**Calculated density, transverse speed of sound and bulk modulus for crystals that contain tin**

Here are calculated density, transverse speed of sound and bulk modulus for 9 crystals that contain tin. The calculations were done with PET-OMat-S in UPET.

| crystal | density (g/cm³) | transverse speed of sound (km/s) | bulk modulus (GPa) |
|---|---|---|---|
| Cu3Ag3Sn2 (Amm2) | 9.091 | 1.415 | 85 |
| GeSn5N8 (R-3m) | 7.059 | 3.753 | 161 |
| NiCuPdSn (Pmm2) | 9.834 | 1.919 | 140 |
| CuAgAu2Sn2 (Immm) | 11.203 | 1.436 | 83 |
| LaSn3 (Cu3Au type) | 7.354 | 2.033 | 53 |
| NiCuSn (I4/mmm) | 8.873 | 2.327 | 119 |
| Si7Sn (Pm) | 2.967 | 4.108 | 77 |
| KLaSn2S6 (P4/mmm) | 3.960 | 2.259 | 53 |
| ZrWSn2Se8 (C2/m) | 5.764 | 1.729 | 29 |

Density ranges from 2.967 g/cm³ for Si7Sn up to 11.203 g/cm³ for CuAgAu2Sn2. Where the density is higher, the transverse speed of sound is usually lower.

One case against the trend: for NiCuSn the density is 8.873 g/cm³ and the transverse speed of sound is 2.327 km/s, for ZrWSn2Se8 the density is 5.764 g/cm³ and the transverse speed of sound is 1.729 km/s. The higher density here comes with the higher transverse speed of sound. Of the entries, 4 contain copper. Their mean density is 9.750 g/cm³, while the other crystals come to 5.421 g/cm³.

Calculations of this kind don't show whether all of these crystals can be made. Some of them exist only on paper.